A table of minimum direct gaps for crystals that contain vanadium

We calculated the minimum direct gaps of 13 crystals that contain vanadium with SCAN, using VASP, and collected the results in the table below. Relaxation of the structures was done separately, with PBE. The mean atomic mass is set by the formula alone, not by the calculations.

```
crystal	structure	mean atomic mass (u)	minimum direct gap (eV)
VGaO4	Cmmm	31	0.7
K2NbVO6	Fm-3m	32	0.8
TiVO3	R3c	29	0.8
VAlO4	I-4m2	24	1.0
VIrO3	R3c	58	1.1
TaVO5	Pm	45	1.6
Li2NbVO6	R-3	25	1.6
Ta3VO10	Pm	54	1.8
Ta2NbVO10	Pm	48	1.9
NbVO5	Cm	32	2.3
V2Zn2O7	C2/m	31	2.7
V2CdO6	C2/m	34	2.8
CaV2O6	C2/m	26	3.1
```

CaV2O6 has the largest minimum direct gap in the table, at 3.1 eV. VGaO4 has the smallest minimum direct gap, at 0.7 eV. The mean atomic mass does not follow the minimum direct gap in any clear way.